Ionisation energy, band gap and electron affinity for films with (11-20) faces

This table holds ionisation energy, band gap and electron affinity of 9 films with (11-20) faces. None of it is measured. I calculated everything with PBE+D3 in SIESTA. I relaxed all crystal structures with PBE before these calculations.

| crystal | crystal structure | film | ionisation energy (eV) | band gap (eV) | electron affinity (eV) |
|---|---|---|---|---|---|
| AlN(11-20) | wurtzite | 9.4 Å | 5.8 | 3.04 | 2.74 |
| NaLaSeO(11-20) | R3m | 8.0 Å | 4.3 | 2.56 | 1.78 |
| ZnHgTeS(11-20) | R3m | 8.6 Å | 5.4 | 1.37 | 4.01 |
| AlInCdO4(11-20) | R3m | 6.7 Å | 6.0 | 1.22 | 4.77 |
| InGaZnO4(11-20) | R3m | 5.0 Å | 5.8 | 1.13 | 4.67 |
| AlCuNCl(11-20) | P3m1 | 4.9 Å | 4.9 | 1.00 | 3.90 |
| NaGeN(11-20) | P6_3mc | 9.3 Å | 2.9 | 0.98 | 1.89 |
| Al2Ga2InSb5(11-20) | R3m | 8.9 Å | 4.6 | 0.83 | 3.72 |
| Na6BiSb(11-20) | P-6m2 | 10.9 Å | 3.0 | 0.37 | 2.63 |

Of all entries, AlInCdO4(11-20) has the largest electron affinity (4.77 eV) and NaLaSeO(11-20) the smallest (1.78 eV). A higher ionisation energy tends to go with a larger electron affinity, though not in every case.

Compare AlN(11-20) and AlCuNCl(11-20). The ionisation energy of AlN(11-20) is higher (5.8 eV against 4.9 eV), but its electron affinity, 2.74 eV, is smaller than that of AlCuNCl(11-20), 3.90 eV. The 3 crystals that contain sodium have a mean electron affinity of 2.10 eV. The others average 3.97 eV.